Computed formation energy and effective hole mass for crystals of space group Cm

The formation energy and effective hole mass in this table came from PBE+D3(BJ) calculations run in GPAW 26.7.0, one for each of the 8 crystals of space group Cm.

| crystal | formation energy (eV/atom) | hole mass (mₑ) |
|---|---|---|
| In6Te5S | −0.31 | 0.2 |
| InBi2SbS6 | −0.44 | 0.6 |
| Ga4TeSe3 | −0.49 | 0.2 |
| PtSn2SeS5 | −0.52 | 0.5 |
| W2Mo2Te3S5 | −0.65 | 1.2 |
| Mo2Se3S | −0.77 | 0.9 |
| WMo2Se2S4 | −0.88 | 0.7 |
| Mo4SeS7 | −0.98 | 0.7 |

Of all the crystals, In6Te5S had the highest formation energy, −0.31 eV/atom, and Mo4SeS7 had the lowest formation energy, −0.98 eV/atom. There was a rough trend the other way round: a larger effective hole mass tended to come with a lower formation energy. One exception was W2Mo2Te3S5 against Mo4SeS7. W2Mo2Te3S5 had the larger effective hole mass (1.2 mₑ against 0.7 mₑ), yet its formation energy was higher, −0.65 eV/atom against −0.98 eV/atom.